## Computed density of states near the Fermi level, density and volume per atom across crystals of space group I-4m2 that contain silicon

Using r2SCAN in VASP 6.6.1, the density of states near the Fermi level, density and volume per atom were calculated for 17 crystals of space group I-4m2 that contain silicon, and the results are tabulated below.

```
crystal      DOS within 0.2 eV of the Fermi level (states/eV per atom)  density (g/cm³)  volume per atom (Å³)
Si7Pb3                                                           0.321             5.31                  25.6
Si7Sn3                                                           0.115             3.83                  24.0
SiSn                                                             0.376             5.66                  21.6
InSi                                                             0.454             5.59                  21.2
Si2Ge2SnC                                                        0.206             4.82                  19.1
GaSi                                                             0.411             4.83                  16.8
TiSi                                                             0.352             3.96                  15.9
Si4C                                                             0.063             2.62                  15.7
PdSi                                                             0.505             7.18                  15.6
Si2GeSnC2                                                        0.079             4.87                  15.4
ZrNiRuSi2                                                        0.442             7.05                  14.5
CoNi2Pd3Si3                                                      0.629             7.53                  14.2
Si5Ge2C3                                                         0.168             3.84                  13.9
CoNi2Ru3Si3                                                      0.977             7.58                  13.7
HfCoNiSi2                                                        0.716             8.89                  13.2
NbSi2C3                                                          0.445             4.39                  11.7
TaSi2C3                                                          0.359             6.48                  11.7
```

Where the density is higher, the density of states near the Fermi level is mostly higher too. Si7Pb3 and NbSi2C3 run against this: Si7Pb3 has the higher density (5.31 g/cm³ against 4.39 g/cm³), yet its density of states near the Fermi level is lower, 0.321 states/eV per atom against 0.445 states/eV per atom. The density of HfCoNiSi2 is the highest in the table, at 8.89 g/cm³, and that of Si4C the lowest, at 2.62 g/cm³. Splitting the table, the 3 crystals that contain cobalt give a mean density of 8.00 g/cm³, and the rest give 5.03 g/cm³.